Here we give calculated mean nearest-neighbour distance and ionisation energy for 12 films that contain zinc. All values come from PBE runs in GPAW 26.7.0.

| crystal | crystal structure | film | mean nearest-neighbour distance (Å) | ionisation energy (eV) |
|---|---|---|---|---|
| ZnGeO3(11-20) | R-3 | 5.0 Å | 1.88 | 7.1 |
| ZnCd2S3(100) | I-4m2 | 4.1 Å | 2.38 | 5.9 |
| MgZnSe2(11-20) | P3m1 | 6.2 Å | 2.46 | 5.9 |
| ZnSe(10-10) | wurtzite | 3.5 Å | 2.40 | 5.8 |
| ZnHg2SeS2(11-20) | P3m1 | 4.2 Å | 2.42 | 5.8 |
| ZnHgSeS(11-20) | R3m | 6.2 Å | 2.39 | 5.7 |
| Zn2SeS(10-10) | P6_3mc | 10.3 Å | 2.33 | 5.6 |
| ZnTe(11-20) | wurtzite | 6.5 Å | 2.61 | 5.5 |
| ZnAs(001) | Pbca | 11.5 Å | 2.45 | 4.7 |
| MnZnSO(11-20) | P3m1 | 7.3 Å | 2.04 | 4.5 |
| Zn2Si2BiAsP2(11-20) | – | 8 Å, Bi at the surface | 2.38 | 4.1 |
| Li2ZnSi3(11-20) | P3m1 | 4.1 Å | 2.44 | 3.7 |

In this table, ionisation energy and mean nearest-neighbour distance show no clear relation. In this set, the ionisation energy is highest for ZnGeO3(11-20) (7.1 eV) and lowest for Li2ZnSi3(11-20) (3.7 eV).